Calculated formation energy and degree of spin polarisation near the Fermi level for crystals that contain iridium

For 10 crystals that contain iridium, the formation energy and degree of spin polarisation near the Fermi level were obtained from PBEsol calculations carried out in GPAW, and the results are compiled below.

| crystal | formation energy (eV/atom) | degree of spin polarisation (%) |
|---|---|---|
| CaIr2O6 (P-31m) | -1.3108 | 56.50 |
| Co2RhIr (P2/m) | 0.2766 | 41.55 |
| AlCoNiIr (Pmmm) | -0.3196 | 28.15 |
| Co2NiIr (P2_1/m) | 0.0404 | 20.93 |
| Sr2Ir2O5 (P4/mmm) | -1.5257 | 16.24 |
| Al4CoCu2Ir (P4mm) | -0.4814 | 5.26 |
| Co2RhIr (Cm) | 0.0520 | 3.58 |
| CoIr3Ru2 (Amm2) | 0.0167 | 2.95 |
| CoIr2 (C2/c) | 0.0149 | 1.27 |
| Co5IrW2 (Amm2) | -0.1640 | 0.72 |

The upper end of the degree of spin polarisation near the Fermi level range is occupied by CaIr2O6 (56.50 %) and the lower end by Co5IrW2 (0.72 %). No clear relation between formation energy and degree of spin polarisation near the Fermi level is apparent in this set.